For this table I ran PySCF 2.15.1 with PW91 on 7 films that contain germanium and took their work function and density of states near the Fermi level from the output. All structures had been relaxed with PBEsol first, and I used them as they were.

```json
[
  {"crystal": "Pt2SiGe(100)", "crystal structure": "–", "film": "7 Å, Ge at the surface", "work function (eV)": 4.93, "DOS within 0.2 eV of the Fermi level (states/eV per atom)": 0.26},
  {"crystal": "Ta2Pt6Si3Ge(100)", "crystal structure": "–", "film": "7 Å, Ta at the surface", "work function (eV)": 4.80, "DOS within 0.2 eV of the Fermi level (states/eV per atom)": 0.43},
  {"crystal": "AuRuGe2(100)", "crystal structure": "Pmn2_1", "film": "5.5 Å", "work function (eV)": 4.52, "DOS within 0.2 eV of the Fermi level (states/eV per atom)": 0.55},
  {"crystal": "Mo2Si3Ge(010)", "crystal structure": "Amm2", "film": "6.8 Å", "work function (eV)": 4.39, "DOS within 0.2 eV of the Fermi level (states/eV per atom)": 0.61},
  {"crystal": "CuIrGe2(010)", "crystal structure": "Pnnm", "film": "6.6 Å", "work function (eV)": 4.34, "DOS within 0.2 eV of the Fermi level (states/eV per atom)": 0.58},
  {"crystal": "WGe2(001)", "crystal structure": "I4/mmm", "film": "12.3 Å", "work function (eV)": 4.32, "DOS within 0.2 eV of the Fermi level (states/eV per atom)": 0.70},
  {"crystal": "WMoSi2Ge2(100)", "crystal structure": "–", "film": "8 Å, Ge at the surface", "work function (eV)": 4.29, "DOS within 0.2 eV of the Fermi level (states/eV per atom)": 0.57}
]
```

The density of states near the Fermi level ranges from 0.26 states/eV per atom for Pt2SiGe(100) up to 0.70 states/eV per atom for WGe2(001). Where the work function is larger, the density of states near the Fermi level is mostly lower. Compare Mo2Si3Ge(010) with WMoSi2Ge2(100). The work function of Mo2Si3Ge(010) is 4.39 eV, that of WMoSi2Ge2(100) 4.29 eV, but the density of states near the Fermi level of Mo2Si3Ge(010), 0.61 states/eV per atom, is higher than that of WMoSi2Ge2(100), 0.57 states/eV per atom. The 4 crystals that contain silicon have a mean density of states near the Fermi level of 0.47 states/eV per atom. For the others it is 0.61 states/eV per atom.